Films with (11-20) faces: mean nearest-neighbour distance, electron affinity and minimum direct gap

All values in the table are calculated results: the mean nearest-neighbour distance, electron affinity and minimum direct gap of 9 films with (11-20) faces, obtained with PBEsol in VASP 6.6.1.

```
crystal            crystal structure    film  mean nearest-neighbour distance (Å)  electron affinity (eV)  minimum direct gap (eV)
La2ZnNiO6(11-20)                 R-3  11.0 Å                                1.974                    5.58                      0.5
Pb5Te2Se2S(11-20)                R3m   6.6 Å                                2.799                    4.07                      0.7
In2PN(11-20)                    P3m1   5.7 Å                                2.211                    4.63                      0.7
BaAg2S2(11-20)                 P-3m1   8.6 Å                                2.612                    2.97                      1.1
HfTeO(11-20)                    P3m1   5.3 Å                                2.225                    4.23                      1.2
In3As2N(11-20)                  P3m1   4.0 Å                                2.328                    3.84                      1.5
AlAs(11-20)                 wurtzite  10.0 Å                                2.436                    3.98                      1.7
AlP(11-20)                  wurtzite  15.4 Å                                2.344                    3.94                      1.8
K2BrCl(11-20)                   R-3m   6.8 Å                                3.122                    1.62                      3.9
```

When we compare the electron affinity with the minimum direct gap, we see that a larger electron affinity usually comes with a smaller minimum direct gap. AlAs(11-20) and BaAg2S2(11-20) depart from this pattern. The electron affinity is larger for AlAs(11-20) (3.98 eV) than for BaAg2S2(11-20) (2.97 eV), yet the minimum direct gap of AlAs(11-20), at 1.7 eV, is larger than the 1.1 eV found for BaAg2S2(11-20).